Crystals that contain barium: calculated band gap, volume per atom and density

This table gathers calculated values of band gap, volume per atom and density for 8 crystals that contain barium. The calculations used AM05 and were run in VASP.

<table>
<tr><th>crystal</th><th>band gap (eV)</th><th>volume per atom (Å³)</th><th>density (g/cm³)</th></tr>
<tr><td>Ba2TaBiO6 (C2/m)</td><td>2.41</td><td>15.6</td><td>8.088</td></tr>
<tr><td>Ba2HfTiO6 (P4/mmm)</td><td>2.25</td><td>13.5</td><td>7.322</td></tr>
<tr><td>BaO2 (I4/mmm)</td><td>2.18</td><td>16.2</td><td>5.770</td></tr>
<tr><td>BaC2 (I4/mmm)</td><td>1.49</td><td>22.6</td><td>3.949</td></tr>
<tr><td>BaS3 (P-42_1m)</td><td>1.43</td><td>24.2</td><td>4.008</td></tr>
<tr><td>BaTe3 (P-42_1m)</td><td>0.69</td><td>33.4</td><td>6.461</td></tr>
<tr><td>BaHg (CsCl type)</td><td>0.00</td><td>34.8</td><td>8.056</td></tr>
<tr><td>BaFe2S4 (I4/m)</td><td>0.00</td><td>19.6</td><td>4.566</td></tr>
</table>

The band gap and the volume per atom broadly move in opposite directions: where the band gap is larger, the volume per atom is mostly smaller. For BaS3 and BaFe2S4 the pattern is reversed: BaS3 leads in band gap (1.43 eV against 0.00 eV), yet its volume per atom is larger (24.2 Å³ against 19.6 Å³). For the 3 crystals that contain oxygen, the band gap averages 2.28 eV. The other crystals average 0.72 eV.